The table lists the electron affinity, ionisation energy and band gap of 17 films that contain selenium, all calculated with PBE in GPAW. Structures used here come from earlier relaxations with r2SCAN.

<table>
<tr><th>crystal</th><th>crystal structure</th><th>film</th><th>electron affinity (eV)</th><th>ionisation energy (eV)</th><th>band gap (eV)</th></tr>
<tr><td>MgCdSeS(11-20)</td><td>P3m1</td><td>4.2 Å</td><td>3.5</td><td>6.4</td><td>2.908</td></tr>
<tr><td>MgZn2Se3(010)</td><td>Imm2</td><td>18.3 Å</td><td>4.1</td><td>6.0</td><td>1.934</td></tr>
<tr><td>SnSeS(110)</td><td>Imma</td><td>10.6 Å</td><td>5.2</td><td>5.8</td><td>0.621</td></tr>
<tr><td>Zn2BeSeS2(010)</td><td>Imm2</td><td>5.6 Å</td><td>3.4</td><td>5.7</td><td>2.355</td></tr>
<tr><td>MgCd2Te2Se(010)</td><td>Cm</td><td>4.5 Å</td><td>3.4</td><td>5.7</td><td>2.283</td></tr>
<tr><td>ZnCdSe2(11-20)</td><td>P3m1</td><td>12.4 Å</td><td>4.2</td><td>5.7</td><td>1.487</td></tr>
<tr><td>ZnCdTeSe(11-20)</td><td>R3m</td><td>8.6 Å</td><td>4.0</td><td>5.5</td><td>1.499</td></tr>
<tr><td>MgHgTeSe(11-20)</td><td>R3m</td><td>8.9 Å</td><td>4.0</td><td>5.5</td><td>1.477</td></tr>
<tr><td>Zn2TeSe(11-20)</td><td>R3m</td><td>8.3 Å</td><td>3.7</td><td>5.4</td><td>1.752</td></tr>
<tr><td>MgSe(001)</td><td>rock salt</td><td>16.3 Å</td><td>3.4</td><td>5.3</td><td>1.908</td></tr>
<tr><td>TlSe(101)</td><td>I4/mcm</td><td>8.1 Å</td><td>3.9</td><td>4.8</td><td>0.926</td></tr>
<tr><td>GeSnSeS(11-20)</td><td>R3m</td><td>4.0 Å</td><td>3.5</td><td>4.6</td><td>1.151</td></tr>
<tr><td>Pb2SeS(100)</td><td>P4/nmm</td><td>8.6 Å</td><td>3.4</td><td>4.5</td><td>1.142</td></tr>
<tr><td>PbSe(110)</td><td>rock salt</td><td>13.2 Å</td><td>3.5</td><td>4.4</td><td>0.920</td></tr>
<tr><td>SnPb2Te2Se(100)</td><td>Imm2</td><td>8.9 Å</td><td>3.8</td><td>4.4</td><td>0.543</td></tr>
<tr><td>SnPbTeSe(100)</td><td>P4/nmm</td><td>6.6 Å</td><td>4.0</td><td>4.3</td><td>0.334</td></tr>
<tr><td>SnSe(001)</td><td>rock salt</td><td>12.0 Å</td><td>3.4</td><td>4.1</td><td>0.703</td></tr>
</table>

At the top of the ionisation energy range stands MgCdSeS(11-20) with 6.4 eV. At the bottom stands SnSe(001) with 4.1 eV. The table shows a tendency for the ionisation energy to rise along with the band gap. An exception appears between MgSe(001) (band gap 1.908 eV, ionisation energy 5.3 eV) and SnSeS(110) (band gap 0.621 eV, ionisation energy 5.8 eV). The band gap is larger for MgSe(001), but its ionisation energy is lower.